**Table of Fermi velocity and density of states near the Fermi level for crystals of three elements**

Calculations with PBE+SOC, performed in Elk 10.4.9, provide the Fermi velocity and density of states near the Fermi level of the 14 crystals of three elements shown below. The geometries come from an earlier relaxation with PBE. The chemical formula fixes the mean atomic mass, so this quantity requires no calculation.

| crystal | mean atomic mass (u) | mean Fermi velocity (×10⁵ m/s) | DOS within 0.2 eV of the Fermi level (states/eV per atom) |
|---|---|---|---|
| VNiSi (half-Heusler) | 46 | 1.33 | 1.3 |
| TaCdSe2 (P-6m2) | 113 | 4.07 | 0.6 |
| WMoN2 (P-3m1) | 77 | 7.09 | 0.5 |
| Li2MgPb (Heusler) | 61 | 8.01 | 0.3 |
| LiTaRu2 (Heusler) | 98 | 3.80 | 0.9 |
| Li2MgSn (Heusler) | 39 | 7.73 | 0.2 |
| ZrAlCu2 (Heusler) | 61 | 7.01 | 0.3 |
| ZrCu2Ag (Heusler) | 82 | 3.97 | 0.8 |
| Li2MgCd (Heusler) | 38 | 9.68 | 0.4 |
| LiRu2W (Heusler) | 98 | 3.80 | 0.7 |
| LiZn2Ir (Heusler) | 82 | 7.75 | 0.3 |
| ZrCu2Hg (Heusler) | 105 | 5.32 | 0.4 |
| TaPbSe2 (P-6m2) | 137 | 4.70 | 0.4 |
| KInPd (half-Heusler) | 87 | 4.86 | 0.5 |

Of the crystals listed, Li2MgCd has the highest Fermi velocity, at 9.68 ×10⁵ m/s, and VNiSi has the lowest, at 1.33 ×10⁵ m/s. As a rule, though with some exceptions, the Fermi velocity is lower for crystals whose density of states near the Fermi level is higher.

The tendency does not hold for Li2MgCd and Li2MgSn: Li2MgCd has the higher density of states near the Fermi level of the two, 0.4 states/eV per atom against 0.2 states/eV per atom, but its Fermi velocity, 9.68 ×10⁵ m/s, is higher than that of Li2MgSn, 7.73 ×10⁵ m/s. For the 3 crystals that contain magnesium, the mean Fermi velocity comes to 8.47 ×10⁵ m/s, whereas the other crystals average 4.88 ×10⁵ m/s.